### Point defects in crystals that contain zinc: maximum shift of a host atom, defect formation energy and outward shift of the neighbours

This table lists the maximum shift of a host atom, defect formation energy and outward shift of the neighbours of 7 point defects in crystals that contain zinc, calculated with PBEsol in the unnamed code.

| crystal | crystal structure | defect | max. shift of a host atom (Å) | defect formation energy (eV) | mean outward shift of neighbours (Å) |
|---|---|---|---|---|---|
| ZnCuS2 | P3m1 | Cu-on-Zn antisite, +2% biaxial strain in the (0001) plane, cell of 36 atoms | 0.08 | 1.31 | -0.06 |
| MgZnCd2S4 | Pm | Mg vacancy, −1.2% biaxial strain in the (001) plane, cell of 31 atoms | 0.26 | 5.56 | -0.09 |
| ZnO | R3m | Zn vacancy (site 1 of 4), cell of 31 atoms | 0.22 | 2.54 | 0.16 |
| MgZn4Se4S | R3m | Se vacancy (site 3 of 4), cell of 29 atoms | 0.68 | 3.53 | -0.31 |
| Zn2SeS | P3m1 | S-on-Se antisite (site 1 of 2), cell of 32 atoms | 0.09 | -0.34 | -0.08 |
| ZnF2 | Pbcn | F vacancy, cell of 23 atoms | 0.08 | 5.20 | 0.00 |
| Mg3Zn5O8 | P3m1 | O vacancy (site 7 of 8), cell of 47 atoms | 0.33 | 3.81 | -0.23 |

The mean maximum shift of a host atom is 0.42 Å for the 3 crystals that contain magnesium and 0.12 Å for the rest of the table. Crystals with a larger outward shift of the neighbours tend to have a smaller maximum shift of a host atom, although the relation is not strict. The tendency does not hold for the Zn vacancy in ZnO and the Cu-on-Zn antisite in ZnCuS2. Although the outward shift of the neighbours of the Zn vacancy in ZnO is larger (0.16 Å compared with -0.06 Å), its maximum shift of a host atom, 0.22 Å, is larger than that of the Cu-on-Zn antisite in ZnCuS2, 0.08 Å.